Calculated net spin moment per atom and Fermi velocity for crystals of two elements

For 12 crystals of two elements, the net spin moment per atom and Fermi velocity were calculated with LDA in SIESTA, and the results are collected below.

```json
[
  {"crystal": "NiCu (CsCl type)", "net moment per atom (μB)": 0.000, "mean Fermi velocity (×10⁵ m/s)": 2.177},
  {"crystal": "TaFe3 (Cu3Au type)", "net moment per atom (μB)": 0.643, "mean Fermi velocity (×10⁵ m/s)": 3.417},
  {"crystal": "VO2 (fluorite)", "net moment per atom (μB)": 0.333, "mean Fermi velocity (×10⁵ m/s)": 1.546},
  {"crystal": "CoRu3 (Pmm2)", "net moment per atom (μB)": 0.000, "mean Fermi velocity (×10⁵ m/s)": 3.763},
  {"crystal": "CoO (rock salt)", "net moment per atom (μB)": 1.081, "mean Fermi velocity (×10⁵ m/s)": 1.774},
  {"crystal": "CoAg (WC type)", "net moment per atom (μB)": 0.808, "mean Fermi velocity (×10⁵ m/s)": 2.633},
  {"crystal": "MnCo3 (P-6m2)", "net moment per atom (μB)": 0.407, "mean Fermi velocity (×10⁵ m/s)": 2.680},
  {"crystal": "MnW (Cmmm)", "net moment per atom (μB)": 0.570, "mean Fermi velocity (×10⁵ m/s)": 4.448},
  {"crystal": "AgRu3 (Cu3Au type)", "net moment per atom (μB)": 0.001, "mean Fermi velocity (×10⁵ m/s)": 2.760},
  {"crystal": "CoS (P4/nmm)", "net moment per atom (μB)": 0.000, "mean Fermi velocity (×10⁵ m/s)": 2.519},
  {"crystal": "FeAg (CsCl type)", "net moment per atom (μB)": 1.377, "mean Fermi velocity (×10⁵ m/s)": 2.560},
  {"crystal": "MnAu2 (I4/mmm)", "net moment per atom (μB)": 1.307, "mean Fermi velocity (×10⁵ m/s)": 8.049}
]
```

For these crystals, there is no evident connection between the Fermi velocity and the net spin moment per atom. Averaged over the 3 crystals that contain manganese, the Fermi velocity comes to 5.059 ×10⁵ m/s. For the remaining crystals the mean is 2.572 ×10⁵ m/s.